Elastic constant C33, elastic constant C13, mean nearest-neighbour distance and bulk modulus of crystals that contain thallium

This table holds calculated elastic constant C33, elastic constant C13, mean nearest-neighbour distance and bulk modulus for 7 crystals that contain thallium. The method is r2SCAN, the program GPAW 26.7.0.

```
crystal,C33 (GPa),C13 (GPa),mean nearest-neighbour distance (Å),bulk modulus (GPa)
TlCuS2 (P-4m2),83.23,56.30,2.38,65
InTlSe2 (I4/mcm),80.94,15.45,2.83,29
TlSe (I4/mcm),70.57,15.45,2.89,27
GaTlTe2 (I4/mcm),68.66,14.22,2.85,26
RbTlH2 (P4/mmm),65.06,1.72,2.98,21
TlAgS2 (I-42d),63.35,49.69,2.55,54
TlCuTe2 (P-4m2),58.48,37.10,2.66,44
```

Mean nearest-neighbour distance and bulk modulus tend to move in opposite directions, a larger mean nearest-neighbour distance mostly paired with a lower bulk modulus. Compare TlSe with GaTlTe2: mean nearest-neighbour distance 2.89 Å against 2.85 Å, bulk modulus 27 GPa against 26 GPa. The mean nearest-neighbour distance of TlSe is larger, and still its bulk modulus is higher.